Results for crystals of space group Im-3m: densities

Calculated values of densities follow for 19 crystals of space group Im-3m. Method: PBE. Program: VASP. The calculations do not give the mean atomic mass. The formula fixes it.

```
crystal,mean atomic mass (u),density (g/cm³)
GaAs4,73.9,5
Ba4Er,143.3,4
Al6N,25.1,2
Cd4Te,115.4,6
Cs3Pr,134.9,3
Hf3Br,153.8,11
PbSb3,143.1,8
Li4F,9.4,1
Si3S,29.1,3
Cs3N,103.2,4
W3Si,144.9,14
Ni3O,48.0,7
W7Si,164.4,17
Ni3Si,51.0,7
Zr4Ag,94.6,6
Sn4S,101.4,6
Ga4P,62.0,5
Hf4Cd,165.3,10
Lu3Au,180.5,11
```

The density ranges from 1 g/cm³ for Li4F to 17 g/cm³ for W7Si. Crystals with a higher mean atomic mass mostly have a higher density as well. Compare Cs3Pr and Ni3O. Mean atomic mass: 134.9 u and 48.0 u. Density: 3 g/cm³ and 7 g/cm³. So Cs3Pr has the higher mean atomic mass but the lower density. More room per atom explains the result. The volume per atom is 75.36 Å³ for Cs3Pr and 11.30 Å³ for Ni3O. With density equal to mean atomic mass over volume per atom, Cs3Pr ends up less dense than Ni3O despite its heavier atoms. For crystals that contain silicon (4 of them), the average density is 10 g/cm³. For the others it is 6 g/cm³.

Measured volumes are usually slightly smaller than those from PBE. The calculated densities are then slightly too low.